Listed below are 8 crystals that contain platinum with their phonon-limited resistivity at 300 K, electron mean free path at 300 K, electron–phonon coupling constant and volume per atom. All values were calculated with r2SCAN, using the unnamed code.

| crystal | structure | resistivity from phonons at 300 K (μΩ cm) | electron mean free path at 300 K (nm) | electron–phonon coupling λ | volume per atom (Å³) |
|---|---|---|---|---|---|
| Al3NiPtRu | P4mm | 11 | 18.84 | 0.3 | 13.13 |
| TaAlCoPt | P4mm | 15 | 12.18 | 0.2 | 13.79 |
| CuPt3 | Cu3Au type | 9 | 10.53 | 0.3 | 14.41 |
| Pd5Pt3 | R-3m | 12 | 5.88 | 0.4 | 15.02 |
| Pt3Ir | P4/mmm | 13 | 4.42 | 0.6 | 15.03 |
| Ta2Al3Pt | P6_3/mmc | 20 | 12.71 | 0.2 | 15.39 |
| Ti3Pt | Pm-3n | 91 | 1.52 | 0.8 | 15.83 |
| Al5Pt | I4/mcm | 19 | 12.86 | 0.3 | 16.80 |

On the whole, the volume per atom is larger where the phonon-limited resistivity at 300 K is higher. Not every pair follows the tendency. TaAlCoPt has a higher phonon-limited resistivity at 300 K than Pd5Pt3 (15 μΩ cm and 12 μΩ cm), but its volume per atom is smaller (13.79 Å³ and 15.02 Å³). At the top of the range in volume per atom stands Al5Pt, with 16.80 Å³. At the bottom stands Al3NiPtRu, with 13.13 Å³.